### Table of density and effective electron mass for crystals that contain cadmium

This entry recorded the density and effective electron mass of 11 crystals that contain cadmium. All values were calculated at the PBEsol level with GPAW 26.7.0.

<table>
<tr><th>crystal</th><th>structure</th><th>density (g/cm³)</th><th>electron mass (mₑ)</th></tr>
<tr><td>K4CdP2</td><td>R-3m</td><td>2.246</td><td>0.27</td></tr>
<tr><td>K4CdAsP</td><td>R3m</td><td>2.461</td><td>0.25</td></tr>
<tr><td>Li6CdBr8</td><td>Fm-3m</td><td>4.032</td><td>0.35</td></tr>
<tr><td>Cs2CdSnBr2Cl4</td><td>I4/mmm</td><td>4.112</td><td>0.29</td></tr>
<tr><td>Mg2Cd6TeSe4S3</td><td>Cm</td><td>4.881</td><td>0.11</td></tr>
<tr><td>In2CdS4</td><td>spinel</td><td>4.912</td><td>0.11</td></tr>
<tr><td>SrCdF4</td><td>R-3m</td><td>5.302</td><td>0.53</td></tr>
<tr><td>Cd8Te7Se</td><td>Pmm2</td><td>5.871</td><td>0.05</td></tr>
<tr><td>ZnCdHg2S4</td><td>P3m1</td><td>6.196</td><td>0.05</td></tr>
<tr><td>Cd2Ag2AsPO8</td><td>Amm2</td><td>6.221</td><td>0.29</td></tr>
<tr><td>Ta2Cd2O7</td><td>Fd-3m</td><td>8.292</td><td>0.31</td></tr>
</table>

The density and the effective electron mass showed no evident connection among these crystals. With a density of 6.196 g/cm³, ZnCdHg2S4 was close to Cd2Ag2AsPO8 (6.221 g/cm³), but its effective electron mass of 0.05 mₑ differed clearly from the 0.29 mₑ of Cd2Ag2AsPO8. Of the crystals listed, Ta2Cd2O7 had the highest density, 8.292 g/cm³, and K4CdP2 had the lowest density, 2.246 g/cm³. The 3 crystals that contain phosphorus had a mean density of 3.643 g/cm³, the others a mean of 5.450 g/cm³.